Below are 11 crystals of three elements. For each, transverse speed of sound, longitudinal speed of sound, Poisson's ratio and shear modulus were computed with PBE in GPAW.

\begin{tabular}{lrrrr}
\hline
crystal & transverse speed of sound (km/s) & longitudinal speed of sound (km/s) & Poisson's ratio & shear modulus (GPa) \\
\hline
Sc3GaC (Pm-3m) & 4.6 & 7.4 & 0.17 & 87 \\
MnCo2Si (Heusler) & 3.8 & 7.0 & 0.29 & 110 \\
Ga3BP4 (P-43m) & 4.0 & 6.7 & 0.23 & 61 \\
Al3As2P (P3m1) & 3.6 & 6.3 & 0.26 & 42 \\
BaTaO3 (cubic perovskite) & 3.3 & 5.9 & 0.28 & 94 \\
Zn4SO3 (P-43m) & 2.7 & 5.6 & 0.34 & 38 \\
HfTiS4 (Pc) & 2.8 & 5.3 & 0.30 & 41 \\
Ge2SeS (P4/mmm) & 3.0 & 5.0 & 0.20 & 46 \\
Ga2InSb3 (I-4m2) & 2.1 & 3.8 & 0.26 & 25 \\
RbHgF3 (cubic perovskite) & 1.6 & 3.5 & 0.36 & 15 \\
MgCdTe2 (R3m) & 1.7 & 3.3 & 0.33 & 13 \\
\hline
\end{tabular}

No crystal in the table exceeds MnCo2Si in shear modulus, at 110 GPa. None falls below MgCdTe2, at 13 GPa. Sort the rows by shear modulus, and the transverse speed of sound mostly rises along with it. Compare MnCo2Si with Sc3GaC. The shear modulus is 110 GPa for MnCo2Si and 87 GPa for Sc3GaC. The transverse speed of sound is 3.8 km/s and 4.6 km/s. So MnCo2Si has the higher shear modulus and yet the lower transverse speed of sound.